### Table of mean nearest-neighbour distance, minimum optical phonon frequency, maximum zone-centre phonon frequency without LO shift and density of states near the Fermi level for crystals that contain palladium

The table lists the mean nearest-neighbour distance, minimum optical phonon frequency, maximum zone-centre phonon frequency without LO shift and density of states near the Fermi level of 9 crystals that contain palladium, calculated with LDA in SIESTA.

```
crystal               mean nearest-neighbour distance (Å)  min. optical phonon at Γ (cm⁻¹)  max. phonon at Γ, no LO shift (cm⁻¹)  DOS within 0.2 eV of the Fermi level (states/eV per atom)
Pd3Pt (Cu3Au type)                                  2.719                              144                                 235.4                                                      1.867
AuPd3 (Cu3Au type)                                  2.745                              138                                 227.9                                                      1.194
TiPd (Pmma)                                         2.678                               76                                 261.3                                                      1.166
PdF2 (rutile)                                       2.052                               49                                 433.6                                                      0.739
CoPdMo2Si2 (R-3m)                                   2.398                              128                                 325.9                                                      0.654
Pd2Si (antifluorite)                                2.429                              200                                 338.3                                                      0.571
CuAuPd4Sn2 (Pmmm)                                   2.757                               63                                 205.2                                                      0.559
InAu2Pd (P4/mmm)                                    2.866                               82                                 179.2                                                      0.404
LiAl2Pd (Heusler)                                   2.598                              202                                 450.7                                                      0.219
```

Where the mean nearest-neighbour distance is larger, the maximum zone-centre phonon frequency without LO shift is mostly lower. LiAl2Pd and CoPdMo2Si2 depart from this. LiAl2Pd has the larger mean nearest-neighbour distance (2.598 Å against 2.398 Å), yet its maximum zone-centre phonon frequency without LO shift is higher (450.7 cm⁻¹ against 325.9 cm⁻¹). For the 3 entries that contain gold, the mean maximum zone-centre phonon frequency without LO shift comes to 204.1 cm⁻¹. For the rest it is 340.9 cm⁻¹.